Using PBE+D3(BJ) in CP2K 2026.2, we calculated the density, lattice parameter a and shear modulus of 8 crystals of the NiAs type, and the results are listed below. Unlike the other columns, the mean atomic mass comes straight from the formula rather than from the calculations.

```
crystal  density (g/cm³)  mean atomic mass (u)  a (Å)  shear modulus (GPa)
CdS                5.823                    72  3.840                 15.2
CdSe               6.883                    96  4.007                 14.8
InN                8.047                    64  3.283                 38.7
AlAs               4.723                    51  3.734                 40.2
InP                5.784                    73  3.834                 29.7
AlN                4.062                    20  2.827                196.4
AuSn              11.329                   158  4.373                 22.1
BiSb               8.527                   165  4.356                 18.9
```

Crystals with a higher shear modulus tend to have a smaller lattice parameter a, though there are exceptions. Exceptions exist. Take AuSn: its shear modulus, 22.1 GPa, is higher than that of CdS, 15.2 GPa. Yet its lattice parameter a, 4.373 Å, is larger than that of CdS, 3.840 Å. The highest shear modulus in the table belongs to AlN (196.4 GPa). The lowest shear modulus belongs to CdSe (14.8 GPa).